In the table, 12 crystals that contain carbon are listed together with their density of states near the Fermi level and Fermi velocity, obtained from rev-vdW-DF2 calculations performed in CP2K 2026.2. These calculations start from structures relaxed with a different method, r2SCAN.

| crystal | structure | DOS within 0.2 eV of the Fermi level (states/eV per atom) | mean Fermi velocity (×10⁵ m/s) |
|---|---|---|---|
| Ta2C | CdI2 type | 0.2 | 4.6 |
| ZrVCN | R3m | 0.5 | 4.0 |
| TaC | zinc blende | 0.4 | 7.0 |
| HfVCN | R3m | 0.5 | 4.0 |
| ZrTiCN | R3m | 0.3 | 6.5 |
| Hf2SiC | Imm2 | 0.7 | 3.3 |
| HfTiSiC | R3m | 0.4 | 4.7 |
| HfNbSiC | R3m | 0.7 | 3.3 |
| ZrNbCN | R3m | 0.3 | 6.6 |
| Ta2CN | P3m1 | 0.6 | 3.5 |
| TaNbCN | P3m1 | 0.5 | 3.8 |
| ZrHfCN | R3m | 0.2 | 8.5 |

Averaged over the 4 crystals that contain zirconium, the Fermi velocity is 6.4 ×10⁵ m/s. For the remaining crystals the mean is 4.3 ×10⁵ m/s. In general, the density of states near the Fermi level is lower where the Fermi velocity is higher. This does not hold for TaC compared with Ta2C. With a higher Fermi velocity, 7.0 ×10⁵ m/s versus 4.6 ×10⁵ m/s, TaC nonetheless has a higher density of states near the Fermi level, 0.4 states/eV per atom versus 0.2 states/eV per atom.